# Films with (10-10) faces: ionisation energy and surface energy

This table holds ionisation energy and surface energy for 12 films with (10-10) faces. The calculations used PBE as implemented in VASP.

| crystal | crystal structure | film | ionisation energy (eV) | surface energy (J/m²) |
|---|---|---|---|---|
| MgS(10-10) | P6_3mc | 7.0 Å | 6.63 | 0.582 |
| KAlMo2O8(10-10) | P-3m1 | 9.7 Å | 6.33 | 1.907 |
| Na3LiI4(10-10) | R-3m | 5.2 Å | 5.67 | 0.152 |
| CdZnS2(10-10) | P6_3mc | 10.4 Å | 5.67 | 0.398 |
| ScInS3(10-10) | P6_3/mmc | 14.4 Å | 5.58 | 0.425 |
| GaAs(10-10) | wurtzite | 3.5 Å | 5.27 | 0.395 |
| AlN(10-10) | P6_3/mmc | 5.7 Å | 5.06 | 1.815 |
| HgTe(10-10) | P3_221 | 9.6 Å | 4.83 | 0.288 |
| CdPbTe2(10-10) | R-3m | 6.5 Å | 4.73 | 0.207 |
| CuI(10-10) | wurtzite | 14.9 Å | 4.70 | 0.076 |
| Sn2PbS3(10-10) | P-3m1 | 3.6 Å | 4.60 | 0.339 |
| YAl2N3(10-10) | P-3m1 | 13.4 Å | 2.19 | 1.931 |

Sorted by ionisation energy, the crystals show no clear pattern in surface energy. The highest ionisation energy is found for MgS(10-10) (6.63 eV), the lowest ionisation energy for YAl2N3(10-10) (2.19 eV).